The table below lists the Young's modulus, transverse speed of sound and bulk modulus of 17 crystals of space group P2/m, calculated with PET-OMat-S in UPET 0.3.1.

\begin{tabular}{lrrr}
\hline
crystal & Young's modulus (GPa) & transverse speed of sound (km/s) & bulk modulus (GPa) \\
\hline
PdSnTe2S2 & 40.9 & 1.64 & 30.2 \\
BaCaMg4P4 & 90.1 & 3.65 & 52.9 \\
Ca3Mg3N4 & 103.7 & 4.00 & 73.8 \\
Ni4Hg3Sn3 & 88.1 & 1.74 & 93.7 \\
Fe2CoPt & 183.0 & 2.42 & 158.3 \\
Co2NiRuSi8 & 133.3 & 3.09 & 162.6 \\
Fe2NiPt & 212.6 & 2.63 & 164.6 \\
Co2Cu & 189.6 & 2.83 & 177.3 \\
AlCo3Ni4 & 212.3 & 3.15 & 178.7 \\
NbV3O8 & 239.3 & 4.45 & 188.4 \\
Nb3W & 69.3 & 1.49 & 196.6 \\
Ta3IrO8 & 208.2 & 2.77 & 232.7 \\
TaVW2 & 183.7 & 2.08 & 234.1 \\
ZrHfN2 & 337.4 & 3.58 & 244.0 \\
WMo3 & 313.0 & 3.13 & 259.4 \\
CrMo3N4 & 506.7 & 4.89 & 326.4 \\
TaNbW2C4 & 433.4 & 3.59 & 327.3 \\
\hline
\end{tabular}

On the whole, bulk modulus increases along with Young's modulus: where the Young's modulus is higher, the bulk modulus is usually higher too. A counterexample is given by Fe2CoPt and Nb3W. Although Fe2CoPt has the higher Young's modulus (183.0 GPa against 69.3 GPa), a lower bulk modulus is obtained for it (158.3 GPa against 196.6 GPa).